## Calculated volume per atom and effective electron mass for crystals of four elements

For 13 crystals of four elements, the table reports the volume per atom and effective electron mass. These are calculated values: the unnamed code was used with PBE throughout. The mean atomic mass needs no calculation. It is given by the formula of each crystal.

\begin{tabular}{lrrrr}
\hline
crystal & structure & volume per atom (Å³) & mean atomic mass (u) & electron mass (mₑ) \\
\hline
Al2P3H3O9 & P6\_3/m & 11.8 & 17.29 & 0.93 \\
YAl6InO12 & P1 & 11.1 & 27.88 & 0.37 \\
Sc6Al3GaN10 & Amm2 & 10.6 & 28.02 & 0.23 \\
Si2Ge3SnN8 & Pm & 12.7 & 36.06 & 0.29 \\
YAl2InN4 & Cmmm & 11.6 & 39.21 & 0.15 \\
HfSi2SnO8 & Cm & 11.4 & 40.11 & 0.49 \\
ScAlAg2O4 & P-3m1 & 12.7 & 43.96 & 0.47 \\
ZnCdGeO4 & Pmma & 12.2 & 44.92 & 0.16 \\
SrTi2PbO6 & Imm2 & 12.6 & 48.65 & 0.82 \\
Y2ScIn3N6 & Pm & 15.6 & 54.27 & 0.29 \\
KIn2AgS4 & I-4 & 28.0 & 63.11 & 0.18 \\
Sr2HfPbO6 & P4/mmm & 14.9 & 65.69 & 0.20 \\
SrPbBi4O8 & Amm2 & 17.2 & 89.91 & 0.54 \\
\hline
\end{tabular}

The mean atomic mass does not follow the effective electron mass in any clear way here. Al2P3H3O9 has the largest effective electron mass in this set, 0.93 mₑ, while YAl2InN4 has the smallest, 0.15 mₑ. The mean effective electron mass is 0.50 mₑ for the 8 crystals that contain oxygen and 0.23 mₑ for all the others.